Density and volume per atom across a set of crystals of space group C2/m

For 10 crystals of space group C2/m the table gives density and volume per atom. The numbers were calculated with MS2, run in GPAW. The mean atomic mass column comes from the formula alone, not from the calculations.

| crystal | mean atomic mass (u) | density (g/cm³) | volume per atom (Å³) |
|---|---|---|---|
| HfTa4NbC4 | 104 | 13.476 | 12.9 |
| Ta4NbVC4 | 92 | 12.436 | 12.2 |
| NiCu5 | 63 | 9.370 | 11.1 |
| NiWSi4 | 59 | 6.960 | 14.1 |
| Zr2HfCo6Si6 | 59 | 7.417 | 13.2 |
| Li2ScBiS4 | 50 | 4.199 | 19.6 |
| Sr2NiTeO6 | 46 | 5.186 | 14.7 |
| NiRuSi4 | 45 | 5.475 | 13.8 |
| Li2YScS4 | 34 | 3.013 | 19.0 |
| Al4Ni | 33 | 3.793 | 14.6 |

A higher mean atomic mass usually comes with a higher density here, with some exceptions. Take Li2ScBiS4 and NiRuSi4: the mean atomic mass is higher for Li2ScBiS4 (50 u against 45 u), but the density is lower (4.199 g/cm³ against 5.475 g/cm³). The volume per atom decides it here. For Li2ScBiS4 it is 19.6 Å³, for NiRuSi4 only 13.8 Å³. Since density is the mean atomic mass divided by that volume, Li2ScBiS4 ends up less dense even though its atoms are heavier. The highest density belongs to HfTa4NbC4, at 13.476 g/cm³, and the lowest density to Li2YScS4, at 3.013 g/cm³.